# Calculated volume per atom, Young's modulus and elastic constant C44 for crystals of space group I4/mmm

All values in the following table come from r2SCAN calculations in the unnamed plane-wave code and give the volume per atom, Young's modulus and elastic constant C44 of 6 crystals of space group I4/mmm.

```
crystal     volume per atom (Å³)  Young's modulus (GPa)  C44 (GPa)
Ru8W                      13.816                  447.0     235.38
WSi2                      13.412                  483.6     220.85
Al4Co2RhRu                12.289                  333.6     141.52
LiPt8                     14.821                  248.1     114.60
La2Sb                     33.021                   80.8      28.47
BaCu2S2                   19.112                   83.7      27.78
```

There is a general tendency for the volume per atom to be smaller in crystals whose Young's modulus is higher, with some exceptions. The tendency does not hold for Ru8W and Al4Co2RhRu. Although the Young's modulus of Ru8W is higher (447.0 GPa against 333.6 GPa), its volume per atom is larger than that of Al4Co2RhRu (13.816 Å³ against 12.289 Å³).